### Electron affinity and mean nearest-neighbour distance for a set of films that contain carbon

Below are electron affinity and mean nearest-neighbour distance for 16 films that contain carbon. These are calculated values, obtained with PBEsol in the unnamed plane-wave code.

\begin{tabular}{lrrrr}
\hline
crystal & crystal structure & film & electron affinity (eV) & mean nearest-neighbour distance (Å) \\
\hline
Al2TeC(11-20) & R3m & 12.7 Å & 4.116 & 2.106 \\
AlInCO(11-20) & P3m1 & 3.5 Å & 4.239 & 1.887 \\
Si2Ge4Sn3C(100) & Imm2 & 4.0 Å & 4.233 & 2.293 \\
ZrSiC2(10-10) & P6\_3mc & 11.5 Å & 3.009 & 1.933 \\
Si2GeC(11-20) & P3m1 & 6.9 Å & 4.496 & 2.039 \\
TaSiC2(11-20) & P3m1 & 8.0 Å & 4.193 & 1.912 \\
CaC2(001) & I4/mmm & 6.3 Å & 3.813 & 1.668 \\
Si6GeC(11-20) & R3m & 3.7 Å & 4.508 & 2.109 \\
HfSiC2(11-20) & R3m & 9.8 Å & 2.994 & 1.926 \\
WMoSi2C4(11-20) & P3m1 & 7.7 Å & 4.769 & 1.881 \\
SrB2C2(100) & I4/mcm & 10.8 Å & 3.502 & 1.739 \\
CdCN2(11-20) & R-3m & 5.3 Å & 2.847 & 1.470 \\
Zr4P4C(100) & I4/mmm & 4.6 Å & 3.793 & 2.350 \\
Na5LiC6(010) & Imm2 & 6.1 Å & 1.217 & 1.864 \\
Si2CN4(010) & P2\_1/m & 4.1 Å & 4.836 & 1.514 \\
SiGe2C(11-20) & P3m1 & 7.0 Å & 4.326 & 2.080 \\
\hline
\end{tabular}

The largest mean nearest-neighbour distance is found for Zr4P4C(100), with 2.350 Å. The smallest is found for CdCN2(11-20), with 1.470 Å. In this table the electron affinity and the mean nearest-neighbour distance show no clear relation.